All of the numbers in the following table come from calculations with LDA, run in GPAW 26.7.0. They give the density, effective electron mass, formation energy and band gap of 12 crystals that contain oxygen.

\begin{tabular}{lrrrrr}
\hline
crystal & structure & density (g/cm³) & electron mass (mₑ) & formation energy (eV/atom) & band gap (eV) \\
\hline
ZrHfO4 & Pmmn & 8.7 & 0.832 & -3.87 & 4.11 \\
BaCaHf2O6 & Amm2 & 7.6 & 0.627 & -3.64 & 3.63 \\
Ca2ScTaO6 & Fm-3m & 5.4 & 0.512 & -3.44 & 3.12 \\
Ba2TiPbO6 & Amm2 & 7.5 & 0.454 & -2.74 & 0.83 \\
ZrGeO4 & P-4m2 & 6.2 & 0.271 & -2.71 & 1.16 \\
LuAsO4 & I4\_1/amd & 7.1 & 0.415 & -2.63 & 3.77 \\
BPO4 & I-4 & 2.9 & 0.580 & -2.61 & 7.39 \\
Si2CO6 & C2 & 3.0 & 0.543 & -2.42 & 6.25 \\
TaSbO5 & Pm & 6.9 & 0.505 & -2.37 & 1.45 \\
SiSnPbO6 & P2 & 4.3 & 0.509 & -1.69 & 1.57 \\
GaBiSO6 & P312 & 6.8 & 0.714 & -1.57 & 2.41 \\
Na2H2SeO & Pm & 2.7 & 0.321 & -1.01 & 2.14 \\
\hline
\end{tabular}

Reading down the column, we find that the formation energy is highest for Na2H2SeO, at -1.01 eV/atom, and lowest for ZrHfO4, at -3.87 eV/atom. There is a clear inverse trend between the density and the formation energy. On the whole, the crystals with a higher density show a lower formation energy. Not every pair follows the trend, however. GaBiSO6 has a higher density than BPO4, with 6.8 g/cm³ compared with 2.9 g/cm³, but its formation energy of -1.57 eV/atom is higher than the -2.61 eV/atom of BPO4.